The 9 point defects in crystals that contain molybdenum in the table below were treated with MACE-MPA-0+D3(BJ) in MACE 0.3.16, and their calculated distance to the site's neighbours and change in volume per atom are listed.

```
crystal	crystal structure	defect	mean distance to neighbours (Å)	change in volume (%)
WMo3Se4S4	P3m1	8.33% P	2.40	-0.9
W3MoSe8	P-6m2	S-doped, cell of 36 atoms	2.43	-0.5
Mo2TeSeS2	P3m1	Ta-doped, −3% biaxial strain in the (0001) plane, cell of 24 atoms	2.41	0.2
Mo4Se5S3	P3m1	W-doped, cell of 36 atoms	2.48	0.3
Mo4SeS7	Pm	14.3% As	2.54	0.5
WMo3Se3S5	Pm	Cl-doped, cell of 24 atoms	2.52	1.6
WMoTeS3	P3m1	Sb-doped, −1.5% biaxial strain in the (0001) plane, cell of 24 atoms	2.81	1.9
WMoSe4	P-3m1	12.5% Bi	2.91	2.4
Mo4Se7S	R3m	I-doped, cell of 24 atoms	2.75	3.6
```

At 3.6 %, the change in volume per atom of I-doped Mo4Se7S is the largest in the set. The smallest value, −0.9 %, belongs to WMo3Se4S4 with 8.33% P. A larger distance to the site's neighbours is, on the whole, accompanied by a larger change in volume per atom. This tendency is not without exceptions. S-doped W3MoSe8 has a larger distance to the site's neighbours than Ta-doped Mo2TeSeS2 (2.43 Å against 2.41 Å), yet its change in volume per atom is smaller (−0.5 % against 0.2 %).